Calculated mean nearest-neighbour distance and density: crystals that contain silicon

Let me start with what is in the table: 14 crystals that contain silicon and their mean nearest-neighbour distance and density, each value from a SevenNet calculation with SevenNet-0.

```
crystal               mean nearest-neighbour distance (Å)  density (g/cm³)
Sr2MgSi2O7 (P-42_1m)                               1.8220              3.6
ScInSiGeO7 (P1)                                    1.7680              4.4
SiGe2Sn (R3m)                                      2.5006              4.7
SiGeSn (Cm)                                        2.4972              4.6
WMoSi4 (Cmmm)                                      2.6090              7.9
CeCu2Si2 (I4/mmm)                                  2.5354              6.6
Ti3Ir3Si2Ge (P-6)                                  2.5206             10.4
PdPt3Si3Ge (Pm)                                    2.4465             11.2
Si2GeSn (P31m)                                     2.4445              4.2
Ti6Si2B (P-62m)                                    2.5095              4.4
TaSiGe (I4mm)                                      2.7512              9.8
SiGe3N4O2 (P1)                                     1.7445              4.0
Ti2Si3Sn2C3 (R3m)                                  2.1532              4.7
ZrHfIn2Si2 (P-3m1)                                 2.8232              7.9
```

There's a trend here: go to a larger mean nearest-neighbour distance and the density tends to be higher too. Not every pair fits. With 2.5354 Å, CeCu2Si2 has a larger mean nearest-neighbour distance than PdPt3Si3Ge (2.4465 Å), and still its density of 6.6 g/cm³ is lower than that of PdPt3Si3Ge, 11.2 g/cm³. Now CeCu2Si2 and Ti3Ir3Si2Ge are almost equal in mean nearest-neighbour distance, 2.5354 Å and 2.5206 Å, yet their density differs clearly, 6.6 g/cm³ against 10.4 g/cm³.